**Band gap and lattice parameter a of crystals of space group I-42m that contain arsenic**

Using Quantum ESPRESSO with PBEsol, the band gap and lattice parameter a were calculated for 9 crystals of space group I-42m that contain arsenic. The table shows the results. Only the formula is needed for the mean atomic mass, so it does not depend on the calculations.

| crystal | mean atomic mass (u) | band gap (eV) | a (Å) |
|---|---|---|---|
| BeCdPb2As4 | 104.44 | 0.000 | 6.01 |
| In8As7P | 92.12 | 0.000 | 6.06 |
| BeCdSn2As4 | 82.32 | 0.000 | 5.88 |
| Cu3AsSe4 | 72.68 | 0.000 | 5.53 |
| AlGa2InAs4 | 72.62 | 0.471 | 5.76 |
| Al4Sb3As | 68.52 | 0.993 | 6.04 |
| GaAl3As4 | 56.29 | 1.347 | 5.68 |
| Al2GaAsN4 | 31.83 | 0.000 | 4.57 |
| B4AsP3 | 26.39 | 1.081 | 4.58 |

A higher mean atomic mass mostly goes with a larger lattice parameter a in this table. Compare BeCdSn2As4 with Al4Sb3As. The mean atomic mass of BeCdSn2As4 is higher (82.32 u against 68.52 u), while its lattice parameter a is smaller (5.88 Å against 6.04 Å). Looking at the lattice parameter a column, the largest value belongs to In8As7P (6.06 Å) and the smallest to Al2GaAsN4 (4.57 Å).

Keep in mind that PBEsol usually gives band gaps smaller than those measured. Keep in mind that some of these crystals exist only on paper. Whether each of them can be made is not something these calculations tell us.